Calculated ionisation energy and mean nearest-neighbour distance of sheets that contain selenium

This brief records the ionisation energy and mean nearest-neighbour distance calculated for 7 sheets that contain selenium. All values came from LAK calculations run in VASP 6.6.1.

| crystal | ionisation energy (eV) | mean nearest-neighbour distance (Å) |
|---|---|---|
| Pt2SnSe4S2 | 6.36 | 2.49 |
| PtSeS | 6.29 | 2.44 |
| InSe | 6.19 | 2.69 |
| GaSe | 6.04 | 2.50 |
| MoSe2 | 5.56 | 2.56 |
| MoTeSe | 5.13 | 2.62 |
| GeBiSbTe3Se | 5.12 | 3.02 |

Across the table, the ionisation energy ranged from 5.12 eV for GeBiSbTe3Se to 6.36 eV for Pt2SnSe4S2. Crystals with a higher ionisation energy mostly had a smaller mean nearest-neighbour distance. InSe and MoSe2 went against this tendency. InSe had the higher ionisation energy (6.19 eV against 5.56 eV), yet its mean nearest-neighbour distance (2.69 Å) was larger than that of MoSe2 (2.56 Å).